Results for hafnium-doped crystals: change in volume per atom and density of states near the Fermi level

The table lists the change in volume per atom and density of states near the Fermi level of 8 hafnium-doped crystals, calculated with r2SCAN+SOC in the unnamed plane-wave code.

\begin{tabular}{lrrrr}
\hline
crystal & crystal structure & defect & change in volume (\%) & DOS within 0.4 eV of the Fermi level (states/eV per atom) \\
\hline
ZrN & rock salt & Hf-doped, cell of 32 atoms & -0.2 & 0.31 \\
TiAlCu2 & Heusler & Hf-doped, cell of 32 atoms & 1.2 & 0.41 \\
ScAl2 & cubic Laves & Hf-doped, cell of 24 atoms & -0.8 & 0.46 \\
Sc5Ge3 & P6\_3/mcm & Hf-doped, cell of 32 atoms & -0.3 & 0.60 \\
Ti3Pd5 & P4/mmm & Hf-doped, cell of 32 atoms & 1.0 & 0.67 \\
Sc2C & CdI2 type & Hf-doped, cell of 27 atoms & -0.7 & 0.75 \\
Ti3In & P6\_3/mmc & Hf-doped, cell of 24 atoms & 1.2 & 1.11 \\
Sc & fcc & Hf-doped, cell of 27 atoms & -0.7 & 1.72 \\
\hline
\end{tabular}

The calculated density of states near the Fermi level was highest for Hf-doped Sc (1.72 states/eV per atom) and lowest for Hf-doped ZrN (0.31 states/eV per atom). Comparing density of states near the Fermi level with change in volume per atom for these crystals gave no clear tendency in either direction.